Effective electron mass, effective hole mass and minimum direct gap of crystals of three elements

For 8 crystals of three elements, the effective electron mass, effective hole mass and minimum direct gap were calculated with r2SCAN+D3(BJ)-ATM in the unnamed code, and the results are collected in the table. The calculations start from structures that had already been relaxed with r2SCAN. The mean atomic mass requires no calculation beyond the formula, so it is not a computed result.

```
crystal    structure  electron mass (mₑ)  mean atomic mass (u)  hole mass (mₑ)  minimum direct gap (eV)
Zn5Cd2Te7        R3m                 0.1                 103.2           0.309                     1.35
Zn5Cd2Se7        R3m                 0.1                  78.9           0.399                     1.32
Zn5Cd2S7         R3m                 0.2                  55.4           0.613                     1.96
Al2In3P5         R3m                 0.4                  55.3           0.280                     1.68
Ca4GeN4       P2_1/c                 0.4                  32.1           1.218                     1.84
ZrSiC2          P3m1                 0.7                  35.8           1.179                     1.22
Zr4HfO10        R-3m                 0.9                  46.9           0.718                     4.24
HfTiO4        Pmc2_1                 1.6                  48.4           3.739                     3.52
```

The effective hole mass and the mean atomic mass broadly move in opposite directions: where the effective hole mass is larger, the mean atomic mass is mostly lower. Zn5Cd2Se7 and Al2In3P5 go against this tendency. The effective hole mass of Zn5Cd2Se7 is larger (0.399 mₑ against 0.280 mₑ), while its mean atomic mass is higher: 78.9 u against 55.3 u. Of the crystals listed, 3 contain cadmium. Their mean effective hole mass is 0.440 mₑ, while that of the others is 1.427 mₑ.